This table contains density and density of states near the Fermi level of 10 crystals that contain gallium, computed at the optB88-vdW level with VASP.

| crystal | structure | density (g/cm³) | DOS within 0.2 eV of the Fermi level (states/eV per atom) |
|---|---|---|---|
| Ba3GaO | Pm-3m | 5.2 | 0.96 |
| HfGaNi | P-62m | 11.0 | 0.34 |
| GaCu6Pb | Pmm2 | 9.5 | 0.29 |
| ScGaSb2 | R-3m | 5.8 | 0.66 |
| Ga2AsN | R3m | 5.5 | 0.13 |
| ScGaP2 | R-3m | 4.0 | 0.31 |
| LuGa3 | Cu3Au type | 8.5 | 0.37 |
| Ga2Au | antifluorite | 9.3 | 0.33 |
| TiGaNi | P-62m | 7.0 | 0.67 |
| Li3Ga2 | R-3m | 3.5 | 0.20 |

Within this set, the density of states near the Fermi level and the density vary without a clear connection. HfGaNi shows the highest density of the table and Li3Ga2 the lowest.